## Mean nearest-neighbour distance and ionisation energy of films that contain zinc

We calculated the mean nearest-neighbour distance and ionisation energy of 13 films that contain zinc with HSE06, using the unnamed code, and list them in the table.

```
crystal             crystal structure    film  mean nearest-neighbour distance (Å)  ionisation energy (eV)
LaZnPO(100)                    P4/nmm  10.0 Å                                 2.35                     4.2
ZnAlPS(11-20)                     R3m  17.2 Å                                 2.31                     6.3
Ba2ZnAsN(010)                  P2_1/m   8.3 Å                                 2.24                     3.2
ZnHgSe2(100)                   Pna2_1   3.6 Å                                 2.45                     6.0
Mg2ZnCd2S5(100)                  Imm2   6.0 Å                                 2.40                     6.6
ZnBeTe2(110)                    I-42d   8.3 Å                                 2.45                     5.8
Mg2ZnCdSe4(100)                 I-42m  14.8 Å                                 2.46                     6.6
Zn2BeTeSe2(11-20)                P3m1   4.0 Å                                 2.30                     6.4
Zn2Cd3Te3S2(11-20)                R3m   8.5 Å                                 2.54                     6.0
SrZnO2(100)                      Pnma  11.6 Å                                 2.04                     5.9
MgZn2P2(11-20)                  P-3m1   7.8 Å                                 2.44                     5.0
ZnGeO3(10-11)                     R-3  12.4 Å                                 1.84                     8.2
ZnMoO4(001)                      P2/c   7.3 Å                                 1.80                     8.6
```

The ionisation energy ranges from 3.2 eV for Ba2ZnAsN(010) up to 8.6 eV for ZnMoO4(001). The ionisation energy does not follow the mean nearest-neighbour distance in any clear way here.